The values in the following table are the minimum direct gaps of 10 crystals of space group P4/mmm. I obtained them from rSCAN calculations carried out in VASP. Before these calculations I relaxed the crystal structures with a different method, PBEsol. Unlike the other columns, the mean atomic mass comes from the formula and not from any calculation.

```
crystal     mean atomic mass (u)  minimum direct gap (eV)
TiPb3O6                    76.55                    1.134
ZrTiSn2O6                  47.25                    1.382
TiSn3O6                    50.00                    1.532
Sr2HfPbO6                  65.69                    1.736
Ba2ZrTiO6                  50.97                    2.374
Sr2ZrTiO6                  41.03                    2.510
Ba3HfSn2O9                 64.79                    2.610
La2ScInO6                  53.36                    2.637
ZrHfPb2O6                  78.01                    2.888
Ca2ZrTiO6                  31.52                    2.966
```

The largest minimum direct gap in the table belongs to Ca2ZrTiO6 (2.966 eV), the smallest to TiPb3O6 (1.134 eV). Sorting the crystals by mean atomic mass brings no clear order into their minimum direct gap.

Compare Sr2HfPbO6 and Ba3HfSn2O9: similar mean atomic mass, 65.69 u and 64.79 u, but distinctly different minimum direct gap, 1.736 eV and 2.610 eV. In the series Ca2ZrTiO6 2.966 eV, Sr2ZrTiO6 2.510 eV, Ba2ZrTiO6 2.374 eV a single element is replaced by the next one down its group each time, and each replacement lowers the minimum direct gap.